## Table of surface energy, ionisation energy and mean nearest-neighbour distance for films with (11-20) faces that contain selenium

The following table contains calculated values: the surface energy, ionisation energy and mean nearest-neighbour distance of 8 films with (11-20) faces that contain selenium, obtained with PBE in VASP 6.6.1.

\begin{tabular}{lrrrrr}
\hline
crystal & crystal structure & film & surface energy (J/m²) & ionisation energy (eV) & mean nearest-neighbour distance (Å) \\
\hline
HgSe(11-20) & wurtzite & 8.9 Å & 0.1 & 5.490 & 2.6165 \\
Sn3TeSe2(11-20) & P-3m1 & 4.4 Å & 0.1 & 4.785 & 2.8089 \\
Zn2TeSe(11-20) & R3m & 4.2 Å & 0.2 & 5.617 & 2.4589 \\
MgCd2Te2Se(11-20) & P3m1 & 4.5 Å & 0.2 & 5.711 & 2.6670 \\
Cd3TeSeS(11-20) & P3m1 & 8.8 Å & 0.2 & 5.602 & 2.6082 \\
Cd2SeS(11-20) & R3m & 8.6 Å & 0.3 & 5.869 & 2.5467 \\
ZnBeSe2(11-20) & P3m1 & 5.8 Å & 0.3 & 5.999 & 2.2509 \\
ZnCdSeS(11-20) & P3m1 & 6.2 Å & 0.3 & 5.982 & 2.3918 \\
\hline
\end{tabular}

Of the crystals listed, ZnBeSe2(11-20) has the highest ionisation energy, 5.999 eV, and Sn3TeSe2(11-20) the lowest, 4.785 eV. A tendency can be seen in the table: a higher ionisation energy mostly comes with a higher surface energy. Averaged over the 4 crystals that contain tellurium, the ionisation energy is 5.429 eV. For the remaining crystals the mean is 5.835 eV.